For 8 point defects in crystals that contain palladium, the distance to the site's neighbours, density of states near the Fermi level and change in volume per atom were calculated with r2SCAN in GPAW 26.7.0, and the table gathers the results.

```
crystal   crystal structure                      defect  mean distance to neighbours (Å)  DOS within 0.4 eV of the Fermi level (states/eV per atom)  change in volume (%)
Pd                      fcc                    12.5% Cu                             2.75                                                        1.2                −2.591
Ca2Pd3Ge               R-3m                      25% Zr                             3.16                                                        0.5                −2.648
CaPd2Si2             I4/mmm  Ge-doped, cell of 25 atoms                             2.52                                                        0.5                 0.737
PdBi              NiAs type                      25% Sb                             2.80                                                        0.5                −2.216
LiPd2Ge             Heusler                    12.5% Al                             2.61                                                        0.4                −0.236
SrPd2As2             I4/mmm                      25% Ag                             2.65                                                        0.3                 2.332
LiAl2Pd             Heusler  Mn-doped, cell of 32 atoms                             2.55                                                        0.2                −0.721
Pd2Si                 P-62m  Bi-doped, cell of 27 atoms                             2.68                                                        0.2                 4.620
```

A higher density of states near the Fermi level generally goes with a smaller change in volume per atom here, although individual crystals may not follow it. The rule does not hold for every pair. Ge-doped CaPd2Si2 has a higher density of states near the Fermi level than Mn-doped LiAl2Pd (0.5 states/eV per atom against 0.2 states/eV per atom), yet a larger change in volume per atom (0.737 % against −0.721 %).